### Calculated maximum shift of a host atom, outward shift of the neighbours and defect formation energy for point defects in crystals that contain carbon

This entry collects maximum shift of a host atom, outward shift of the neighbours and defect formation energy of 14 point defects in crystals that contain carbon. We calculated everything with SevenNet-l3i5, using SevenNet.

| crystal | crystal structure | defect | max. shift of a host atom (Å) | mean outward shift of neighbours (Å) | defect formation energy (eV) |
|---|---|---|---|---|---|
| ZrSiC2 | R3m | Si vacancy, cell of 27 atoms | 0.71 | 0.62 | 5.10 |
| SiSnC2 | P3m1 | Sn vacancy (site 2 of 2), cell of 31 atoms | 0.08 | 0.03 | 5.48 |
| VC | rock salt | V vacancy, cell of 31 atoms | 0.02 | 0.02 | 4.75 |
| Ta6CN2 | P312 | N vacancy (site 1 of 2), cell of 26 atoms | 0.03 | −0.01 | 2.76 |
| ZrHfCN | P4/mmm | N vacancy, cell of 31 atoms | 0.06 | 0.03 | 3.45 |
| VSiC2 | P3m1 | V vacancy (site 1 of 2), cell of 31 atoms | 0.14 | 0.07 | 3.88 |
| In2CS | R3m | In vacancy (4-fold site), cell of 27 atoms | 0.46 | 0.46 | 2.89 |
| SiC | wurtzite | C vacancy, cell of 47 atoms | 0.09 | −0.09 | 2.33 |
| HfTa2C3 | P2/m | Ta vacancy (site 2 of 3), cell of 23 atoms | 0.10 | 0.09 | 4.87 |
| NaCNO | R3m | Na vacancy, cell of 31 atoms | 0.41 | 0.25 | 3.89 |
| Si4Ge3C | R3m | Si vacancy (site 2 of 4), cell of 31 atoms | 0.41 | 0.20 | 1.60 |
| Si5SnC6 | P3m1 | Si vacancy (site 4 of 5), cell of 47 atoms | 0.37 | 0.30 | 6.80 |
| Nb4CN3 | Cm | Nb vacancy (next to 3 C and 3 N), cell of 23 atoms | 0.26 | 0.13 | 4.06 |
| HfTi3CN3 | R3m | Ti-on-Hf antisite, cell of 32 atoms | 0.03 | −0.03 | 0.02 |

- There is a general tendency for a larger outward shift of the neighbours to come with a larger maximum shift of a host atom.
- Not every pair follows it. For the V vacancy in VC the outward shift of the neighbours is 0.02 Å and for the C vacancy in SiC it is −0.09 Å, but the maximum shift of a host atom of the V vacancy in VC (0.02 Å) is smaller than that of the C vacancy in SiC (0.09 Å).
- On average, the maximum shift of a host atom is 0.06 Å for the 3 crystals that contain hafnium and 0.27 Å for the others.

We treat the defects as neutral and give their energies for exchange of atoms with the pure elements.